The table below holds the Poisson's ratio, mean nearest-neighbour distance and elastic constant C13 of 11 crystals that contain oxygen, obtained from CHGNet 0.3.0 calculations performed in the chgnet package. Unlike the other columns, the mean atomic mass comes directly from the formula, not from the calculations.

| crystal | Poisson's ratio | mean nearest-neighbour distance (Å) | mean atomic mass (u) | C13 (GPa) |
|---|---|---|---|---|
| TiNiO3 (R-3) | 0.33 | 1.9165 | 30.9 | 102 |
| Sr2ScVO6 (I4/m) | 0.29 | 2.0744 | 36.7 | 100 |
| MgCo2O3 (P3m1) | 0.40 | 1.9946 | 31.7 | 70 |
| Ca3TiCoO6 (R-3c) | 0.31 | 2.0917 | 29.4 | 61 |
| ZrHfGeO6 (P3m1) | 0.37 | 2.1253 | 48.7 | 220 |
| V3GeS4O (P-6m2) | 0.33 | 2.2282 | 41.1 | 70 |
| GeO2 (P4_12_12) | 0.11 | 1.7645 | 34.9 | 10 |
| W2MoO9 (P-3m1) | 0.30 | 1.9269 | 50.6 | 159 |
| LiTaO3 (R3c) | 0.25 | 1.9637 | 47.2 | 75 |
| Al2O3 (R-3) | 0.25 | 1.8684 | 20.4 | 64 |
| La2AlCoO6 (P4/mmm) | 0.29 | 2.0660 | 46.0 | 104 |

ZrHfGeO6 has the highest elastic constant C13 in the table at 220 GPa, while GeO2 has the lowest at 10 GPa. In most cases, the elastic constant C13 is higher where the mean atomic mass is higher. V3GeS4O departs from this trend: its mean atomic mass of 41.1 u exceeds the 30.9 u of TiNiO3, yet its elastic constant C13 of 70 GPa is lower than the 102 GPa of TiNiO3.